Crystals of space group P3, calculated density, volume per atom and band gap

Listed are 11 crystals of space group P3 with their density, volume per atom and band gap, all computed at the PBE level in VASP 6.6.1.

| crystal | density (g/cm³) | volume per atom (Å³) | band gap (eV) |
|---|---|---|---|
| K3SO2 | 2.2 | 23.19 | 1.71 |
| ZrSiGe2O8 | 2.7 | 19.99 | 3.60 |
| HfSiGe2O8 | 3.3 | 19.92 | 3.57 |
| Si2GePbO8 | 3.4 | 18.77 | 1.74 |
| LiAgI2O6 | 4.6 | 16.90 | 2.11 |
| Si2SnCO8 | 2.8 | 15.29 | 2.62 |
| Pd6SiGe2 | 9.9 | 15.18 | 0.00 |
| TaSi5SnC5 | 5.6 | 12.43 | 0.00 |
| ZrHf2W3N6 | 12.8 | 11.74 | 0.00 |
| TiWCN | 9.8 | 10.95 | 0.00 |
| Ta3VCr2C6 | 9.9 | 10.80 | 0.00 |

Of these crystals, ZrHf2W3N6 has the highest density, at 12.8 g/cm³, and K3SO2 the lowest density, at 2.2 g/cm³. The volume per atom mostly falls as the density rises, being smaller in crystals whose density is higher. Against this, Si2GePbO8 has a higher density than Si2SnCO8 (3.4 g/cm³ against 2.8 g/cm³) but a larger volume per atom (18.77 Å³ against 15.29 Å³). Heavier atoms make Si2GePbO8 the denser crystal: its mean atomic mass is 38.7 u, compared with 26.2 u for Si2SnCO8. This more than offsets its larger volume per atom. The density averages 3.2 g/cm³ among the 6 crystals that contain oxygen and 9.6 g/cm³ among the others. Volumes from PBE are usually slightly larger than measured ones, which makes the densities slightly too low.